For 15 crystals that contain lead, the elastic constant C13, shear modulus and elastic constant C44 given below were obtained from PBE calculations performed with Quantum ESPRESSO.

| crystal | C13 (GPa) | shear modulus (GPa) | C44 (GPa) |
|---|---|---|---|
| CsPbIF2 (P4/mmm) | 7.34 | 10.12 | 3.4 |
| Li4PbSe2I2 (P4/mmm) | 14.65 | 11.30 | 8.6 |
| CaPbTe2 (P4/mmm) | 10.56 | 22.35 | 13.7 |
| KPb2PCl2 (P-6m2) | 18.89 | 14.00 | 15.0 |
| RbPb2PBr2 (P-6m2) | 18.39 | 12.95 | 16.4 |
| CuPbPF (P4/mmm) | 30.84 | 26.21 | 17.6 |
| TiSnPb2O6 (P4mm) | 53.05 | 30.22 | 18.1 |
| WPb2 (P6_422) | 79.38 | 30.54 | 31.9 |
| BaPbO2 (P4/mmm) | 48.79 | 37.58 | 35.1 |
| PbSbAsO6 (P312) | 53.21 | 46.32 | 36.4 |
| SrTi2PbO6 (P4mm) | 69.84 | 44.15 | 49.7 |
| Ge2PbS3 (P-3m1) | 41.24 | 40.61 | 55.3 |
| Sr2ZrPbO6 (P4/mmm) | 66.96 | 71.23 | 59.8 |
| NbAlPb2O6 (P4/mmm) | 111.50 | 97.04 | 101.8 |
| SiPbC2 (I-42d) | 97.08 | 108.41 | 144.3 |

The shear modulus is highest for SiPbC2 (108.41 GPa) and lowest for CsPbIF2 (10.12 GPa). There is a tendency for the elastic constant C44 to increase along with the shear modulus: crystals with a higher shear modulus mostly have a higher elastic constant C44. An exception is CaPbTe2: its shear modulus (22.35 GPa) is higher than that of RbPb2PBr2 (12.95 GPa), yet its elastic constant C44 (13.7 GPa) is lower than that of RbPb2PBr2 (16.4 GPa). The mean shear modulus is 17.72 GPa for the 3 crystals that contain phosphorus and 45.82 GPa for the rest of the set.